Calculated band gap, minimum optical phonon frequency, maximum zone-centre phonon frequency without LO shift and volume per atom of crystals that contain indium

For 10 crystals that contain indium, the band gap, minimum optical phonon frequency, maximum zone-centre phonon frequency without LO shift and volume per atom were computed with PBE+D3(BJ), using the unnamed code. The results are given in the table.

| crystal | structure | band gap (eV) | min. optical phonon at Γ (cm⁻¹) | max. phonon at Γ, no LO shift (cm⁻¹) | volume per atom (Å³) |
|---|---|---|---|---|---|
| GaInSeS | P-6m2 | 0.594 | 20 | 315.9 | 25.28 |
| InS | P-6m2 | 0.724 | 22 | 288.1 | 26.22 |
| In4Te3S3 | P2/m | 0.000 | -83 | 260.4 | 26.30 |
| In2SeS2 | P-3m1 | 0.000 | -126 | 290.8 | 27.07 |
| Ga2In2TeSe3 | P3m1 | 0.169 | 19 | 256.8 | 28.19 |
| InSe | P-6m2 | 0.293 | 19 | 222.8 | 29.30 |
| GaIn7TeSe7 | P3m1 | 0.154 | 12 | 246.4 | 29.37 |
| In8Te2Se3S3 | P3m1 | 0.243 | 13 | 254.8 | 29.44 |
| Zn3In2Te6 | P3m1 | 0.000 | 15 | 206.1 | 30.72 |
| InTe | P-6m2 | 0.218 | 19 | 201.9 | 35.18 |

For InS 0.724 eV, InSe 0.293 eV, InTe 0.218 eV, where one element moves down its group and the rest is unchanged, the band gap decreases with each step. Crystals with a higher minimum optical phonon frequency mostly have a larger band gap as well, though this is a tendency and not a strict rule.

Ga2In2TeSe3 and In8Te2Se3S3 go against this trend. Ga2In2TeSe3 has the higher minimum optical phonon frequency of the two (19 cm⁻¹ against 13 cm⁻¹), yet its band gap (0.169 eV) is smaller than that of In8Te2Se3S3 (0.243 eV). The 6 crystals that contain tellurium have a mean band gap of 0.131 eV, compared with 0.403 eV for the others. One should expect band gaps from PBE+D3(BJ) to be smaller than measured band gaps. The phonon table uses negative numbers to denote imaginary frequencies. Where one occurs, the conclusion is that the structure is not stable in the form given.